## Minimum direct gap and density for a set of crystals that contain silicon

The table below gives minimum direct gap and density for 17 crystals that contain silicon, calculated with r2SCAN using the unnamed plane-wave code.

\begin{tabular}{lrr}
\hline
crystal & minimum direct gap (eV) & density (g/cm³) \\
\hline
Zn2SiO4 (I-42d) & 3.49 & 4.67 \\
Si5C7 (C2) & 0.30 & 3.18 \\
MgSiO3 (C2/m) & 5.80 & 3.34 \\
HfZn2SiO6 (R3) & 4.18 & 7.23 \\
KAgSiO3 (C2/c) & 2.11 & 4.42 \\
Hf3Si3N8 (P-6) & 2.83 & 6.46 \\
SiGe (zinc blende) & 2.15 & 3.92 \\
SiSe2 (C222\_1) & 2.31 & 3.58 \\
MgGa2SiN4 (I-42m) & 3.54 & 4.70 \\
MgSiO3 (Pnma) & 6.98 & 4.10 \\
ZrSiO4 (P4/nbm) & 3.91 & 5.20 \\
SiGe3 (P2/m) & 0.31 & 4.63 \\
Ga2SiGeO7 (Cm) & 3.57 & 4.83 \\
Si4Sn (R3m) & 0.55 & 3.36 \\
Si2GeN4 (Imma) & 2.48 & 4.99 \\
ZrSiO4 (P-4m2) & 3.31 & 4.91 \\
Si3GeO8 (P-4m2) & 5.58 & 2.22 \\
\hline
\end{tabular}

HfZn2SiO6 has the highest density in the table, at 7.23 g/cm³. The lowest density belongs to Si3GeO8, at 2.22 g/cm³. Within this set, there is no clear link between density and minimum direct gap. With densities of 3.34 g/cm³ and 3.36 g/cm³, MgSiO3 (C2/m) and Si4Sn are nearly alike in this respect. Their minimum direct gaps, however, are 5.80 eV and 0.55 eV. On average, the density is 5.38 g/cm³ for the 3 crystals that contain nitrogen, and 4.26 g/cm³ for the rest.